Elastic constant C12, band gap and shear modulus for a set of crystals of space group I-42m

The table lists the elastic constant C12, band gap and shear modulus of 20 crystals of space group I-42m. All values were calculated with PBEsol in VASP.

```
crystal,C12 (GPa),band gap (eV),shear modulus (GPa)
Al4SeCN2,103.5,0.3,84.63
ZnAl2SiAs4,54.0,1.2,41.29
In4AsP3,50.3,0.3,30.81
ZnCu2SiSe4,60.6,0.4,29.97
In2CdSnAs4,44.5,0.0,25.16
Li3BiO4,55.5,1.4,24.36
Zn2AlAuTe4,43.5,0.7,21.99
AlCd2AgS4,59.8,1.3,19.18
ZnAg2SnS4,57.9,0.1,18.88
Li2ZnSnS4,46.5,1.8,18.61
MgAl2Se4,46.1,2.0,17.97
Mg2GaAgSe4,48.4,1.3,16.20
K3TaO8,27.2,3.2,15.85
LiAg2PS4,39.6,1.6,14.39
Rb2AlInSe4,11.4,2.1,13.38
CdAg2SnTe4,39.3,0.0,13.26
Rb2GaInSe4,11.5,1.9,13.04
K2HgSnTe4,13.5,0.3,9.60
Rb2HgSnTe4,11.7,0.5,8.16
Cs2HgSnTe4,10.4,0.5,7.30
```

In this table, the elastic constant C12 tends to be higher where the shear modulus is higher. Compare In4AsP3 with AlCd2AgS4. The shear modulus of In4AsP3 is higher, at 30.81 GPa versus 19.18 GPa. Its elastic constant C12, at 50.3 GPa versus 59.8 GPa, is lower all the same. In2CdSnAs4 and ZnAg2SnS4 form a further exception. In2CdSnAs4 has the higher shear modulus, 25.16 GPa against 18.88 GPa, yet its elastic constant C12 is lower, 44.5 GPa against 57.9 GPa.